## The density, elastic constant C44, formation energy and maximum zone-centre phonon frequency without LO shift of crystals of space group Pm-3m

For 11 crystals of space group Pm-3m, we collect here the density, elastic constant C44, formation energy and maximum zone-centre phonon frequency without LO shift as calculated with PET-OMAD-S using UPET.

```
crystal	density (g/cm³)	C44 (GPa)	formation energy (eV/atom)	max. phonon at Γ, no LO shift (cm⁻¹)
Sc3ZrN4	5.2	165.2	-2.111	536.8
Sc3TiN4	4.7	183.5	-2.054	585.9
ZrHf3N4	12.4	116.0	-1.946	532.1
Zr3HfCN3	8.8	113.8	-1.741	560.4
Hf3InN4	12.5	104.1	-1.293	494.3
Nb3MoN4	8.6	84.4	-0.948	487.1
Ta4C3N	14.8	100.7	-0.800	634.5
Lu3InC	10.3	58.3	-0.572	388.2
Sc3PbB	5.9	59.4	-0.554	473.5
HfV3C4	8.1	140.3	-0.519	790.8
GaCd3N	7.5	11.2	0.451	380.6
```

Among these crystals, Sc3TiN4 has the highest elastic constant C44 at 183.5 GPa, while GaCd3N has the lowest at 11.2 GPa. Looking down the table, the crystals with a higher maximum zone-centre phonon frequency without LO shift mostly show a higher elastic constant C44 as well. Still, there are departures from the trend, such as Ta4C3N and Sc3ZrN4. Here Ta4C3N has the higher maximum zone-centre phonon frequency without LO shift, at 634.5 cm⁻¹ against 536.8 cm⁻¹, while its elastic constant C44 is lower, at 100.7 GPa against 165.2 GPa. HfV3C4 and Sc3TiN4 also go against the tendency. With 790.8 cm⁻¹, HfV3C4 has the higher maximum zone-centre phonon frequency without LO shift of the two (Sc3TiN4: 585.9 cm⁻¹), but its elastic constant C44 of 140.3 GPa is lower than the 183.5 GPa found for Sc3TiN4. Of the crystals in the table, 3 contain scandium. Their mean elastic constant C44 is 136.0 GPa, against 91.1 GPa for the others.